For 11 crystals that contain tantalum, the formation energy and c-axis thermal expansion coefficient at 300 K were calculated with PET-OMAD-S in UPET and are given in the table.

```json
[
  {"crystal": "TiTaC2", "structure": "P4/mmm", "formation energy (eV/atom)": -0.89, "c-axis thermal expansion coefficient at 300 K (×10⁻⁶/K)": 7},
  {"crystal": "TaV2N3", "structure": "R32", "formation energy (eV/atom)": -1.37, "c-axis thermal expansion coefficient at 300 K (×10⁻⁶/K)": 6},
  {"crystal": "ZrTaC2", "structure": "P4/mmm", "formation energy (eV/atom)": -0.85, "c-axis thermal expansion coefficient at 300 K (×10⁻⁶/K)": 6},
  {"crystal": "ZrTaN2", "structure": "P-3m1", "formation energy (eV/atom)": -1.35, "c-axis thermal expansion coefficient at 300 K (×10⁻⁶/K)": -5},
  {"crystal": "TiTaN2", "structure": "P-3m1", "formation energy (eV/atom)": -1.43, "c-axis thermal expansion coefficient at 300 K (×10⁻⁶/K)": 5},
  {"crystal": "HfTaN2", "structure": "P-3m1", "formation energy (eV/atom)": -1.32, "c-axis thermal expansion coefficient at 300 K (×10⁻⁶/K)": -2},
  {"crystal": "TaAs2", "structure": "I4/mmm", "formation energy (eV/atom)": -0.30, "c-axis thermal expansion coefficient at 300 K (×10⁻⁶/K)": 14},
  {"crystal": "Ta3NbC4", "structure": "P4/mmm", "formation energy (eV/atom)": -0.68, "c-axis thermal expansion coefficient at 300 K (×10⁻⁶/K)": 7},
  {"crystal": "TaRh", "structure": "P4/mmm", "formation energy (eV/atom)": -0.48, "c-axis thermal expansion coefficient at 300 K (×10⁻⁶/K)": 10},
  {"crystal": "HfTaC2", "structure": "P4/mmm", "formation energy (eV/atom)": -0.89, "c-axis thermal expansion coefficient at 300 K (×10⁻⁶/K)": 6},
  {"crystal": "TaNb2N3", "structure": "R32", "formation energy (eV/atom)": -1.36, "c-axis thermal expansion coefficient at 300 K (×10⁻⁶/K)": 5}
]
```

A tendency is seen for the formation energy to be higher in crystals whose c-axis thermal expansion coefficient at 300 K is larger. TaV2N3 does not follow this tendency. Compared with HfTaN2, it has the larger c-axis thermal expansion coefficient at 300 K (6 ×10⁻⁶/K against -2 ×10⁻⁶/K), but the lower formation energy (-1.37 eV/atom against -1.32 eV/atom). A further exception is found for TiTaN2 and ZrTaN2: the c-axis thermal expansion coefficient at 300 K of TiTaN2 is larger (5 ×10⁻⁶/K against -5 ×10⁻⁶/K), yet its formation energy is lower than that of ZrTaN2 (-1.43 eV/atom against -1.35 eV/atom). A mean c-axis thermal expansion coefficient at 300 K of 2 ×10⁻⁶/K is found for the 5 crystals that contain nitrogen, compared with 8 ×10⁻⁶/K for the rest. The largest c-axis thermal expansion coefficient at 300 K in the table is found for TaAs2 (14 ×10⁻⁶/K), the smallest for ZrTaN2 (-5 ×10⁻⁶/K).